The Poisson's ratio and Young's modulus of crystals that contain phosphorus

The table below lists the Poisson's ratio and Young's modulus of 8 crystals that contain phosphorus, calculated with PET-OMAD-S in UPET 0.3.1.

```
crystal    structure  Poisson's ratio  Young's modulus (GPa)
Ga3InB2P6       P3m1             0.27                 124.75
AlIn2P3         P3m1             0.30                  85.90
ScAlGaBP4         Pm             0.31                  85.87
In2AsP          Imma             0.30                  81.56
Li3P        P6_3/mmc             0.17                  79.71
La4PSe3        Pm-3m             0.37                  58.96
K3Cu3P2         R-3m             0.31                  32.02
K4CdP2          R-3m             0.29                  20.24
```

The Young's modulus does not appear to follow the Poisson's ratio in any consistent way across this set of crystals. Among these crystals, the Poisson's ratio is highest for La4PSe3 (0.37) and lowest for Li3P (0.17).